Volume per atom, maximum zone-centre phonon frequency without LO shift and effective hole mass in a set of crystals of space group R-3m

We calculated the volume per atom, maximum zone-centre phonon frequency without LO shift and effective hole mass of 14 crystals of space group R-3m with PBE in Quantum ESPRESSO, and the table collects the results.

```
crystal  volume per atom (Å³)  max. phonon at Γ, no LO shift (cm⁻¹)  hole mass (mₑ)
CaCN2                   14.78                                  2030           0.877
ScGaN2                  10.60                                   622           0.630
Ca2PI                   30.00                                   244           0.694
MgGeN2                   9.73                                   653           0.702
RbBiO2                  19.13                                   378           1.931
MgCN2                   11.20                                  2125           1.229
YGaN2                   12.21                                   569           0.673
Ba2TeO                  31.45                                   213           0.467
Sr2SeO                  23.63                                   265           0.534
GaP                     20.99                                   445           0.205
SrCN2                   17.51                                  2032           0.925
Sr2TeO                  26.35                                   241           0.397
Al4C3                   11.66                                   850           0.722
ZnSiN2                   8.80                                   705           0.678
```

The highest maximum zone-centre phonon frequency without LO shift belongs to MgCN2, at 2125 cm⁻¹. The lowest belongs to Ba2TeO, at 213 cm⁻¹. A higher maximum zone-centre phonon frequency without LO shift tends to go with a smaller volume per atom in this table. For SrCN2 and ScGaN2, the maximum zone-centre phonon frequency without LO shift is 2032 cm⁻¹ and 622 cm⁻¹, and the volume per atom is 17.51 Å³ and 10.60 Å³. Here the crystal with the higher maximum zone-centre phonon frequency without LO shift has the larger volume per atom, against the tendency.

A slight overestimate of volume is typical of PBE, so its densities come out slightly too low.